Shear modulus and longitudinal speed of sound of crystals that contain iron

This table gives calculated values of the shear modulus and longitudinal speed of sound for 14 crystals that contain iron, obtained with MACE-MPA-0 in MACE.

| crystal | shear modulus (GPa) | longitudinal speed of sound (km/s) |
|---|---|---|
| Cr4FeRu3N2 (I4/mmm) | 127.2 | 6.711 |
| Ti2FeRu (P4/mmm) | 103.4 | 6.595 |
| ZnFe2Co4Si (P4/mmm) | 87.6 | 6.431 |
| Fe6Co5Ni (Pmmm) | 96.0 | 6.352 |
| Fe4Co3Ni (Cmmm) | 87.7 | 6.194 |
| FeNi7 (Fm-3m) | 96.4 | 6.179 |
| MnFe2Ni7Ru2 (Pmmm) | 106.4 | 6.177 |
| MgFeS2O8 (Amm2) | 36.8 | 5.992 |
| FeNi2Pt (Cmmm) | 83.0 | 5.135 |
| Fe2PdIr (P4/mmm) | 82.7 | 4.734 |
| Fe5Pt2Os (Cmmm) | 80.5 | 4.713 |
| MnFeNiPt (Cmmm) | 71.9 | 4.666 |
| Fe4Sb2TeSe (P-6m2) | 40.4 | 3.938 |
| Ba3FeN3 (P6_3/m) | 23.1 | 3.805 |

- Of the crystals listed, Cr4FeRu3N2 has the highest shear modulus, 127.2 GPa, and Ba3FeN3 has the lowest, 23.1 GPa.
- Crystals with a higher shear modulus tend to have a higher longitudinal speed of sound.
- MnFe2Ni7Ru2 and ZnFe2Co4Si run against this tendency. Although the shear modulus of MnFe2Ni7Ru2 is higher, 106.4 GPa as against 87.6 GPa, its longitudinal speed of sound (6.177 km/s) is lower than that of ZnFe2Co4Si (6.431 km/s).
- The mean shear modulus is 112.3 GPa for the 3 crystals that contain ruthenium and 71.5 GPa for all others.

These calculations say nothing about whether each crystal can be made. Some of the crystals exist only on paper.